Lattice parameter a and formation energy of crystals of space group P4mm that contain iridium, as calculated

For 6 crystals of space group P4mm that contain iridium we calculated the lattice parameter a and formation energy with LDA in GPAW, and the table collects the results. We didn't compute the mean atomic mass. It is set by the formula of each crystal.

| crystal | a (Å) | formation energy (eV/atom) | mean atomic mass (u) |
|---|---|---|---|
| Al9NiAgIr | 3.8638 | −0.2087 | 50 |
| Al9CuAgIr | 3.8922 | −0.1520 | 51 |
| Al9AgIrRu | 3.8603 | −0.2462 | 54 |
| Al3NiIrRu | 2.9542 | −0.7809 | 72 |
| Al3NiRhIr | 2.9334 | −0.8905 | 72 |
| Al3NiPtIr | 2.9083 | −0.8465 | 88 |

In general, a higher formation energy comes with a larger lattice parameter a in this table, with some exceptions. Not every pair fits. For Al3NiPtIr the formation energy is −0.8465 eV/atom and for Al3NiRhIr it is −0.8905 eV/atom, so Al3NiPtIr is ahead there. Its lattice parameter a, however, is smaller: 2.9083 Å for Al3NiPtIr, 2.9334 Å for Al3NiRhIr. The lattice parameter a spans from 2.9083 Å for Al3NiPtIr up to 3.8922 Å for Al9CuAgIr. For the 3 crystals that contain silver, the lattice parameter a averages 3.8721 Å, compared with 2.9320 Å for the remaining ones.